Calculated work function, surface energy and band gap for films with (010) faces

What follows is a table of 18 films with (010) faces. For each, the work function, surface energy and band gap come from calculations with PBEsol, carried out in VASP.

<table>
<tr><th>crystal</th><th>crystal structure</th><th>film</th><th>work function (eV)</th><th>surface energy (J/m²)</th><th>band gap (eV)</th></tr>
<tr><td>HfNb2CN2(010)</td><td>Imm2</td><td>4.4 Å</td><td>3.1</td><td>1.774</td><td>0.000</td></tr>
<tr><td>Ni3Pd(010)</td><td>P2_1/m</td><td>3.6 Å</td><td>5.1</td><td>2.270</td><td>0.000</td></tr>
<tr><td>FeNiB2(010)</td><td>P2_1/m</td><td>4.5 Å</td><td>5.1</td><td>3.247</td><td>0.000</td></tr>
<tr><td>TiIrSi2(010)</td><td>P2_1/m</td><td>6.0 Å</td><td>4.7</td><td>1.653</td><td>0.000</td></tr>
<tr><td>WMoO5(010)</td><td>Amm2</td><td>9.3 Å</td><td>4.0</td><td>0.857</td><td>0.000</td></tr>
<tr><td>Hf3P2(010)</td><td>Pnma</td><td>3.6 Å</td><td>3.5</td><td>2.193</td><td>0.000</td></tr>
<tr><td>NbW4(010)</td><td>Fmmm</td><td>4.5 Å</td><td>4.7</td><td>3.275</td><td>0.000</td></tr>
<tr><td>Au3Pt(010)</td><td>C2/m</td><td>7.1 Å</td><td>5.2</td><td>1.464</td><td>0.000</td></tr>
<tr><td>TiTaAl3Co(010)</td><td>Amm2</td><td>5.6 Å</td><td>4.1</td><td>2.041</td><td>0.000</td></tr>
<tr><td>ZrHfN2(010)</td><td>C2/m</td><td>8.0 Å</td><td>3.3</td><td>3.034</td><td>0.000</td></tr>
<tr><td>NiPdSiGe(010)</td><td>P2_1/m</td><td>6.9 Å</td><td>4.6</td><td>1.645</td><td>0.000</td></tr>
<tr><td>TiNi(010)</td><td>P2_1/m</td><td>8.0 Å</td><td>4.3</td><td>2.385</td><td>0.000</td></tr>
<tr><td>CuAg3Sn2(010)</td><td>Immm</td><td>4.2 Å</td><td>4.2</td><td>0.845</td><td>0.000</td></tr>
<tr><td>AlCu3(010)</td><td>P2_1/m</td><td>5.4 Å</td><td>4.3</td><td>1.687</td><td>0.000</td></tr>
<tr><td>Si2Ge2SnC(010)</td><td>Imm2</td><td>5.8 Å</td><td>4.9</td><td>1.038</td><td>0.000</td></tr>
<tr><td>Ni2Si(010)</td><td>Pnma</td><td>3.7 Å</td><td>4.9</td><td>2.224</td><td>0.000</td></tr>
<tr><td>PdSi(010)</td><td>Pnma</td><td>8.6 Å</td><td>4.8</td><td>1.620</td><td>0.000</td></tr>
<tr><td>PdPtGe2(010)</td><td>P2_1/m</td><td>5.5 Å</td><td>4.6</td><td>1.368</td><td>0.000</td></tr>
</table>

Of all the crystals in the table, NbW4(010) has the highest surface energy, at 3.275 J/m², and CuAg3Sn2(010) has the lowest, at 0.845 J/m². Among these crystals, no consistent link between the work function and the surface energy stands out.